GPAW 26.7.0 calculations with PBEsol give the degree of spin polarisation near the Fermi level, density of states near the Fermi level and net spin moment per atom of the 6 crystals that contain oxygen listed here. The calculations use structures previously relaxed with LDA. Mean atomic masses derive from the chemical formulas, not from the calculations.

| crystal | degree of spin polarisation (%) | DOS within 0.2 eV of the Fermi level (states/eV per atom) | mean atomic mass (u) | net moment per atom (μB) |
|---|---|---|---|---|
| AlFeBi2O6 (I4/m) | 98 | 0.48 | 59.68 | 0.10 |
| AlRuBi2O6 (I4/m) | 77 | 0.47 | 64.20 | 0.10 |
| La2AlFeO6 (P4/mmm) | 77 | 0.31 | 45.66 | 0.13 |
| FeHO2 (Cmcm) | 98 | 0.62 | 22.21 | 0.25 |
| BiFeO3 (R3c) | 65 | 0.64 | 62.56 | 0.54 |
| FeO (rock salt) | 62 | 0.70 | 35.92 | 1.97 |

- FeO has the highest density of states near the Fermi level (0.70 states/eV per atom), La2AlFeO6 the lowest (0.31 states/eV per atom).
- Where the density of states near the Fermi level is higher, the net spin moment per atom is usually larger too.
- One departure: AlFeBi2O6 exceeds La2AlFeO6 in density of states near the Fermi level (0.48 states/eV per atom against 0.31 states/eV per atom), while its net spin moment per atom of 0.10 μB is smaller than the 0.13 μB of La2AlFeO6.
- The mean density of states near the Fermi level is 0.42 states/eV per atom for the 3 crystals that contain aluminium and 0.65 states/eV per atom for all others.